For 12 crystals of space group P4/mmm we calculated the transverse speed of sound and maximum zone-centre phonon frequency without LO shift with WC in SIESTA 5.4.2. The values are set out in the following table.

| crystal | transverse speed of sound (km/s) | max. phonon at Γ, no LO shift (cm⁻¹) |
|---|---|---|
| Pb2SeS | 1.96 | 113.2 |
| Y2ZnRh | 2.18 | 189.0 |
| Cd2Rh | 2.34 | 235.0 |
| TiIn | 2.86 | 238.9 |
| MgPd | 2.29 | 256.2 |
| TiGa | 3.38 | 264.8 |
| TiAl | 4.24 | 313.1 |
| LiPSe2 | 3.00 | 378.2 |
| Ba2ZrPbO6 | 3.39 | 734.5 |
| Sr2ZrPbO6 | 3.47 | 783.7 |
| Cd3BN3 | 2.24 | 1668.5 |
| Mg3BN3 | 4.40 | 1736.1 |

Crystals whose maximum zone-centre phonon frequency without LO shift is higher mostly show a higher transverse speed of sound as well. This does not hold for every pair. Cd3BN3 has the higher maximum zone-centre phonon frequency without LO shift (1668.5 cm⁻¹ against 264.8 cm⁻¹ for TiGa), yet its transverse speed of sound is lower: 2.24 km/s against 3.38 km/s. Of the crystals listed, Mg3BN3 has the highest transverse speed of sound (4.40 km/s) and Pb2SeS the lowest (1.96 km/s). In the series TiAl 4.24 km/s, TiGa 3.38 km/s, TiIn 2.86 km/s, one element is replaced by the next one down its group, and the transverse speed of sound decreases every time.